A table of maximum shift of a host atom, outward shift of the neighbours, defect formation energy and gap between filled and empty levels for point defects in crystals that contain zinc

The table lists the calculated maximum shift of a host atom, outward shift of the neighbours, defect formation energy and gap between filled and empty levels of 13 point defects in crystals that contain zinc, obtained at the PBEsol level with the unnamed code.

```
crystal,crystal structure,defect,max. shift of a host atom (Å),mean outward shift of neighbours (Å),defect formation energy (eV),gap between filled and empty levels (eV)
Zn2SiO4,I-42d,"Si vacancy, cell of 27 atoms",0.38,0.166,14.7,0.115
Zn4SeS3,P3m1,"S vacancy (site 3 of 3), cell of 31 atoms",0.72,-0.238,3.8,1.100
Zn3Cd4SeS6,R3m,"Cd vacancy (site 1 of 4), cell of 41 atoms",0.23,-0.216,3.7,0.000
MgZn4Te5,R3m,"Te vacancy (site 4 of 5), cell of 29 atoms",1.17,-0.034,3.0,1.385
Zn2TeSe,P-4m2,"Zn-on-Te antisite, cell of 32 atoms",0.66,-0.211,2.8,0.976
ZnCdTe2,Cm,"Zn vacancy (site 1 of 2), cell of 31 atoms",0.24,-0.187,2.3,0.000
Zn3Hg2S5,R3m,"S vacancy (site 4 of 5), cell of 29 atoms",1.42,-0.095,2.2,0.402
ZnHg2Te3,C2,"Zn-on-Te antisite (4-fold site), −2% biaxial strain in the (100) plane, cell of 24 atoms",0.24,-0.076,1.4,0.304
ScZnInO4,R3m,"In-on-Zn antisite, cell of 49 atoms",0.14,0.083,0.6,0.000
Zn3Te2Se,I-4m2,"Te-on-Se antisite, cell of 30 atoms",0.14,0.138,0.5,1.132
Zn3CdAs8,C222,"Cd-on-Zn antisite (site 2 of 2), cell of 24 atoms",0.13,0.124,0.2,0.269
Mg2Zn3CdO6,P3m1,"Zn-on-Cd antisite, cell of 48 atoms",0.11,-0.105,-0.5,1.414
Zn3Hg2Se5,R3m,"Zn-on-Hg antisite (site 2 of 2), cell of 30 atoms",0.22,-0.168,-1.0,0.000
```

There was no obvious pattern connecting the gap between filled and empty levels to the maximum shift of a host atom in this set.